I ran LDA calculations in GPAW for 10 crystals of space group Pnnm, and the table gives their mean nearest-neighbour distance and lattice parameter c. The mean atomic mass is fixed by the formula of each crystal, so it is not an output of the calculations.

```
crystal  mean nearest-neighbour distance (Å)  c (Å)  mean atomic mass (u)
FeS2                                    2.18  3.322                    40
OsP2                                    2.27  2.894                    84
CrB4                                    1.77  2.805                    19
FeAs2                                   2.31  2.825                    69
RuB4                                    1.79  3.068                    29
MnCrTe2                                 2.67  3.846                    91
OsAs2                                   2.42  2.989                   113
FeP2                                    2.20  2.674                    39
MnZnTe2                                 2.69  4.161                    94
RuSe2                                   2.42  3.719                    86
```

In this set, MnZnTe2 has the largest mean nearest-neighbour distance and CrB4 the smallest mean nearest-neighbour distance, with values of 2.69 Å and 1.77 Å. Crystals with a larger mean nearest-neighbour distance mostly have a higher mean atomic mass as well. The tendency does not hold for MnCrTe2 and OsAs2. With 2.67 Å against 2.42 Å, MnCrTe2 has the larger mean nearest-neighbour distance, but its mean atomic mass, 91 u, is lower than that of OsAs2, 113 u.